Calculated Young's modulus, density and transverse speed of sound of crystals that contain lithium

Calculations with r2SCAN+D3(BJ) in GPAW 26.7.0 provide the Young's modulus, density and transverse speed of sound of the 10 crystals that contain lithium shown in the table below.

| crystal | structure | Young's modulus (GPa) | density (g/cm³) | transverse speed of sound (km/s) |
|---|---|---|---|---|
| LiPSe2 | C2/m | 40.8 | 3.9 | 2.068 |
| Li2S | antifluorite | 85.0 | 1.7 | 4.636 |
| Li2Te | antifluorite | 49.5 | 3.5 | 2.425 |
| LiPSe2 | Cc | 43.6 | 3.9 | 2.141 |
| Li3P | Fm-3m | 102.2 | 1.7 | 5.106 |
| LiZnAs | half-Heusler | 116.7 | 4.9 | 3.173 |
| Li2Se | antifluorite | 69.5 | 2.9 | 3.161 |
| LiZnP | half-Heusler | 141.4 | 3.8 | 3.986 |
| LiHg | CsCl type | 51.4 | 9.8 | 1.430 |
| LiMg2Ag | Heusler | 77.3 | 3.8 | 2.850 |

The table shows a broad tendency for the transverse speed of sound to follow the Young's modulus: where the Young's modulus is higher, the transverse speed of sound is usually higher too. LiZnAs departs from this trend. Its Young's modulus is higher than that of Li2S (116.7 GPa against 85.0 GPa), yet its transverse speed of sound is lower (3.173 km/s against 4.636 km/s). Another such case is that of LiZnP and Li3P. The Young's modulus of LiZnP, 141.4 GPa, is higher than that of Li3P, 102.2 GPa, whereas the transverse speed of sound of LiZnP (3.986 km/s) is lower than that of Li3P (5.106 km/s). The transverse speed of sound is highest for Li3P, at 5.106 km/s, and lowest for LiHg, at 1.430 km/s.